Calculations with TPSS in VASP 6.6.1 supply the band gap and net spin moment per atom of 10 crystals that contain sulfur, and the table collects the results. The structures used here were not relaxed with the same method but had been relaxed beforehand with PBE. While the other values are calculated, the mean atomic mass simply follows from the chemical formula of each crystal.

```
crystal  structure  band gap (eV)  mean atomic mass (u)  net moment per atom (μB)
EuS      rock salt            0.0                    92                     3.470
Mn2SeS        C222            1.3                    55                     0.000
MnGeS2        C2/m            0.3                    48                     0.000
MgMnSeS       Pmm2            1.1                    48                     1.250
ZnCr2S4     spinel            0.4                    43                     0.857
CrS2         I-42d            0.0                    39                     0.667
VCrS4          I-4            0.0                    39                     0.500
VS2          I-42d            0.0                    38                     0.333
KFe2S6       Fd-3m            0.0                    38                     0.449
FeSO4         Cmcm            0.5                    25                     0.667
```

Knowing the net spin moment per atom of a crystal in this table tells us little about its mean atomic mass, since the two are not related in any evident way.